## Computed defect formation energy, maximum shift of a host atom and density of states near the Fermi level for point defects in crystals that contain chromium

The table below lists the defect formation energy, maximum shift of a host atom and density of states near the Fermi level of 13 point defects in crystals that contain chromium, calculated with PBEsol in the unnamed plane-wave code.

| crystal | crystal structure | defect | defect formation energy (eV) | max. shift of a host atom (Å) | DOS within 0.4 eV of the Fermi level (states/eV per atom) |
|---|---|---|---|---|---|
| TaCr2 | P6_3/mmc | Cr vacancy (site 1 of 2), cell of 35 atoms | 2.914 | 0.101 | 1.0 |
| Cr2Tl | I4/mmm | Tl vacancy, cell of 26 atoms | 0.676 | 0.193 | 1.0 |
| CrSi | P2_13 | Si-on-Cr antisite, cell of 32 atoms | 0.404 | 0.156 | 0.9 |
| ThCr2Si2 | I4/mmm | H interstitial, cell of 26 atoms | 0.074 | 0.194 | 0.8 |
| Cr2GaC | P6_3/mmc | C vacancy, cell of 31 atoms | 0.904 | 0.125 | 0.8 |
| ThCr4Al8 | I4/mmm | Th-on-Al antisite (12-fold site), cell of 26 atoms | 2.020 | 0.244 | 0.8 |
| CrB | Cmcm | H interstitial, cell of 25 atoms | 0.918 | 0.093 | 0.7 |
| CrAl | P4/nmm | H interstitial, cell of 33 atoms | −0.078 | 0.083 | 0.5 |
| Nb2Cr2CN | P2_1/m | H interstitial, cell of 25 atoms | −0.033 | 0.088 | 0.4 |
| CrAg2O2 | P-3m1 | O vacancy, cell of 34 atoms | 4.337 | 0.494 | 0.4 |
| CrW3C2N2 | Fmm2 | Cr-on-W antisite (next to 4 C and 2 N), −2.4% biaxial strain in the (001) plane, cell of 24 atoms | −0.166 | 0.040 | 0.4 |
| CrAsP | C2/m | P-on-As antisite, cell of 36 atoms | −0.421 | 0.045 | 0.4 |
| Nb3CrS6 | P6_322 | Cr-on-Nb antisite (site 2 of 2), cell of 40 atoms | 2.117 | 0.146 | 0.3 |

Of the crystals listed, the O vacancy in CrAg2O2 has the largest maximum shift of a host atom, at 0.494 Å, and the Cr-on-W antisite in CrW3C2N2 has the smallest, at 0.040 Å. A higher defect formation energy tends to go with a larger maximum shift of a host atom, although the relation is not strict. Compared with the H interstitial in ThCr2Si2, the Cr vacancy in TaCr2 has a higher defect formation energy (2.914 eV versus 0.074 eV) but a smaller maximum shift of a host atom (0.101 Å versus 0.194 Å), contrary to the general pattern. Only neutral defects are treated, and the energies assume exchange of atoms with the pure elements.